The table lists the minimum direct gap, ionisation energy and surface energy of 12 films with (100) faces that contain nitrogen. We calculate all values with PBEsol in VASP.

```
crystal	crystal structure	film	minimum direct gap (eV)	ionisation energy (eV)	surface energy (J/m²)
NbNO(100)	I4_1md	3.9 Å	1.971	6.84	0.6
GaAl3N4(100)	Pmn2_1	6.3 Å	2.528	5.90	2.3
GaB2N3(100)	Imm2	6.8 Å	2.239	5.77	1.8
NaNO2(100)	Imm2	7.1 Å	2.543	5.59	0.2
Al2GaN3(100)	Cmc2_1	4.7 Å	1.838	5.48	2.5
GaAlN2(100)	P-4m2	4.7 Å	1.547	5.39	2.3
AlGaInN3(100)	P2_1	4.9 Å	0.813	5.16	1.8
Al2GaP2N(100)	Imm2	5.4 Å	0.411	5.09	1.1
ScGaN2(100)	Pmn2_1	6.7 Å	2.407	4.61	1.5
Sc5InN6(100)	C2/m	6.8 Å	0.720	3.78	1.3
Sc4AlN5(100)	I4/m	6.9 Å	1.167	3.63	1.7
Sr4MgZnN4(100)	Cmmm	5.4 Å	0.216	2.94	0.5
```

Of all entries, Al2GaN3(100) shows the highest surface energy, at 2.5 J/m², while NaNO2(100) shows the lowest surface energy, at 0.2 J/m². In this set, the surface energy does not follow the ionisation energy in any evident way. The 7 crystals that contain gallium have a mean surface energy of 1.9 J/m², and the remaining ones a mean surface energy of 0.9 J/m².